Here are the maximum gap near the Fermi level, maximum shift of a host atom and maximum atomic spin moment of 15 point defects in crystals that contain cadmium. None of these values is taken from experiment: each comes from my own PBEsol calculation in the unnamed code.

```
crystal      crystal structure                                      defect  max. gap near the Fermi level (eV)  max. shift of a host atom (Å)  max. spin moment of an atom (μB)
CsGdCdTe3                 Cmcm  Te vacancy (3-fold site), cell of 35 atoms                                 0.5                           0.78                              6.91
MnCdTe2                     Cm           Te interstitial, cell of 33 atoms                                 0.3                           0.54                              4.10
MnCdSe2                     Cm         Mn-on-Cd antisite, cell of 32 atoms                                 0.7                           0.15                              4.05
Ti2MnCdO6                   Pc  Ti vacancy (site 2 of 2), cell of 39 atoms                                 0.5                           0.64                              3.11
ZnAl3GaCdO8                R3m                Al vacancy, cell of 27 atoms                                 2.4                           0.25                              0.47
Mg2ZnCdO4                 P3m1  Mg vacancy (site 2 of 2), cell of 31 atoms                                 0.9                           0.26                              0.39
Mg2Zn3CdO6                  R3  Mg vacancy (site 2 of 2), cell of 23 atoms                                 1.1                           0.22                              0.34
Mg4ZnCdO6                   Pm  Mg vacancy (site 2 of 4), cell of 23 atoms                                 2.3                           0.18                              0.31
Al2Cd3SnO8                  Cm  Cd vacancy (site 2 of 3), cell of 27 atoms                                 0.9                           0.11                              0.26
CdSO4                   Pmn2_1                Cd vacancy, cell of 23 atoms                                 3.5                           0.44                              0.24
MgCdSeS                   P3m1                Cd vacancy, cell of 35 atoms                                 1.7                           0.09                              0.24
CaCdSi2O6                 C2/c                Cd vacancy, cell of 39 atoms                                 3.8                           0.40                              0.15
ZnCdSn2O6                   R3                Cd vacancy, cell of 39 atoms                                 1.4                           0.21                              0.15
CdPtF6                     R-3            F interstitial, cell of 33 atoms                                 2.1                           1.09                              0.15
Na3Li3CdBr8               C2/m  Li vacancy (site 2 of 2), cell of 29 atoms                                 3.3                           0.24                              0.09
```

I find the largest maximum atomic spin moment for the Te vacancy in CsGdCdTe3 (6.91 μB) and the smallest for the Li vacancy in Na3Li3CdBr8 (0.09 μB). In most cases, the crystal with the larger maximum atomic spin moment has the smaller maximum gap near the Fermi level. I note an exception in the Al vacancy in ZnAl3GaCdO8 and the Cd vacancy in Al2Cd3SnO8: the Al vacancy in ZnAl3GaCdO8 has the larger maximum atomic spin moment (0.47 μB, against 0.26 μB for the Cd vacancy in Al2Cd3SnO8), while its maximum gap near the Fermi level of 2.4 eV is larger than the 0.9 eV of the Cd vacancy in Al2Cd3SnO8. The 3 crystals that contain manganese have a mean maximum atomic spin moment of 3.75 μB. For the others the mean is 0.81 μB.